Below are calculated band gap and surface energy for 16 films with (11-20) faces. The method throughout is PBE, and the code is VASP.

| crystal | crystal structure | film | band gap (eV) | surface energy (J/m²) |
|---|---|---|---|---|
| AlInCu2Se4(11-20) | P-3m1 | 3.9 Å | 1.9 | 0.02 |
| Sr2IBrCl2(11-20) | R3m | 4.8 Å | 4.1 | 0.16 |
| Sc2SeC(11-20) | P3m1 | 3.8 Å | 1.0 | 0.23 |
| MgZn3Se2S2(11-20) | P3m1 | 4.0 Å | 2.9 | 0.26 |
| Mg2Sb3(11-20) | P-3m1 | 4.8 Å | 0.0 | 0.37 |
| GePb3C2(11-20) | P3m1 | 4.0 Å | 0.5 | 0.48 |
| GaAlSb2(11-20) | R3m | 13.2 Å | 0.7 | 0.51 |
| Ca3Se2S(11-20) | P-6m2 | 6.1 Å | 1.9 | 0.75 |
| Al2AsP(11-20) | R3m | 9.9 Å | 0.9 | 0.78 |
| SrTiNi2Sb2(11-20) | R3m | 8.6 Å | 0.2 | 1.03 |
| CoAuSi4(11-20) | R-3m | 5.9 Å | 0.0 | 1.05 |
| HfSiC2(11-20) | P6_3mc | 6.6 Å | 0.9 | 1.32 |
| NiCu(11-20) | R-3m | 8.8 Å | 0.0 | 1.96 |
| ZrTiN2(11-20) | R-3m | 4.7 Å | 0.0 | 2.64 |
| ScNbC2(11-20) | R-3m | 6.4 Å | 0.0 | 2.76 |
| Hf2Ti2CN3(11-20) | R-3m | 4.7 Å | 0.0 | 3.01 |

Where the band gap is larger, the surface energy is usually lower. Take HfSiC2(11-20) (band gap 0.9 eV, surface energy 1.32 J/m²) and Mg2Sb3(11-20) (band gap 0.0 eV, surface energy 0.37 J/m²). The first has the larger band gap, but its surface energy is higher, which goes against the trend. No crystal in the table has a surface energy above that of Hf2Ti2CN3(11-20) (3.01 J/m²) or below that of AlInCu2Se4(11-20) (0.02 J/m²). The mean surface energy is 2.23 J/m² among the 3 crystals that contain titanium and 0.82 J/m² among the rest.